### Computed volume per atom, maximum zone-centre phonon frequency without LO shift and formation energy for crystals of space group Imm2

This table gives calculated values, not measured ones: the volume per atom, maximum zone-centre phonon frequency without LO shift and formation energy of 11 crystals of space group Imm2, obtained with MACE-MPA-0 in MACE. The mean atomic mass column derives from the formula of each crystal, not from the calculations.

| crystal | volume per atom (Å³) | mean atomic mass (u) | max. phonon at Γ, no LO shift (cm⁻¹) | formation energy (eV/atom) |
|---|---|---|---|---|
| TaNb3C4 | 11.758 | 63 | 524.13 | -0.21 |
| Zn6CdO7 | 12.979 | 44 | 513.76 | -1.50 |
| BaSrHf2O6 | 14.429 | 68 | 768.15 | -3.53 |
| Si4SnPbC4 | 14.113 | 49 | 716.66 | 0.18 |
| Ti3VSi4Ge4 | 14.788 | 50 | 270.00 | -0.29 |
| ZrSi2SnC2 | 15.698 | 48 | 661.43 | 0.10 |
| La2Tl2Sb2O | 29.002 | 135 | 369.87 | -1.20 |
| Al2In3As5 | 26.935 | 77 | 333.93 | -0.33 |
| GaSbTe2Se | 28.125 | 105 | 137.97 | -0.13 |
| BaZrAu2Se4 | 31.679 | 117 | 231.30 | -0.79 |
| AlGa3InSb5 | 30.981 | 96 | 286.84 | -0.15 |

In general, the volume per atom rises with the mean atomic mass, although not in every case. TaNb3C4 departs from this tendency: its mean atomic mass is higher than that of ZrSi2SnC2 (63 u against 48 u), yet its volume per atom is smaller (11.758 Å³ against 15.698 Å³).

Among the 3 crystals that contain antimony, the mean volume per atom is 29.369 Å³, against 17.797 Å³ for all other entries. The largest volume per atom belongs to BaZrAu2Se4 (31.679 Å³), the smallest to TaNb3C4 (11.758 Å³). Whether each of these crystals can actually be made lies outside what such calculations show, and some exist only on paper.